# A table of minimum direct gap and electron affinity for sheets that contain oxygen

This table summarizes minimum direct gap and electron affinity of 15 sheets that contain oxygen, as computed at the r2SCAN+rVV10 level with the unnamed code.

```
crystal           form  minimum direct gap (eV)  electron affinity (eV)
NiO2      single layer                      2.1                    6.92
MgMn2O8       3 layers                      1.9                    6.83
V2O5      single layer                      2.8                    6.64
MoO3          3 layers                      3.2                    6.59
PdN2O6        2 layers                      1.9                    5.35
ZnMoO4        2 layers                      3.3                    4.91
HgSO4     single layer                      3.0                    4.82
NbI2O     single layer                      1.2                    4.38
TiGeO3    single layer                      2.3                    4.09
Tl2O          4 layers                      1.0                    3.96
ZnSn2O3   single layer                      2.5                    2.91
CoAuH4O4      2 layers                      1.2                    2.73
ZnPb2O3   single layer                      2.4                    2.03
MgTiO3    single layer                      4.0                    1.45
MgH2O2        4 layers                      4.1                    0.61
```

Across these crystals, minimum direct gap does not follow electron affinity in any evident way. We find the smallest minimum direct gap for Tl2O, 1.0 eV, and the largest for MgH2O2, 4.1 eV. The 3 crystals that contain magnesium have a mean minimum direct gap of 3.3 eV, the others 2.2 eV.